This table shows the minimum optical phonon frequency, Poisson's ratio and lattice parameter c of 7 crystals of space group I-4 that contain carbon. None of the values is measured: all were calculated in SevenNet with SevenNet-l3i5.

```
crystal  min. optical phonon at Γ (cm⁻¹)  Poisson's ratio  c (Å)
Sn9C                                  34            0.402   6.31
ZrSi4C5                              181            0.295   4.50
HfSi4C5                              154            0.295   4.49
Si4PbC5                              162            0.244   4.56
Si4GeC5                              241            0.235   4.43
Si4SnC5                              199            0.234   4.52
GeCO4                                183            0.225   6.73
```

The Poisson's ratio of Sn9C, 0.402, is the highest in the table, while that of GeCO4, 0.225, is the lowest. The minimum optical phonon frequency and the Poisson's ratio tend to move in opposite directions: where the minimum optical phonon frequency is higher, the Poisson's ratio is mostly lower. We should not read too much into this tendency. For Si4GeC5 the minimum optical phonon frequency is 241 cm⁻¹ and for GeCO4 it is 183 cm⁻¹, so Si4GeC5 has the higher minimum optical phonon frequency. Its Poisson's ratio, however, is higher, at 0.235 against 0.225.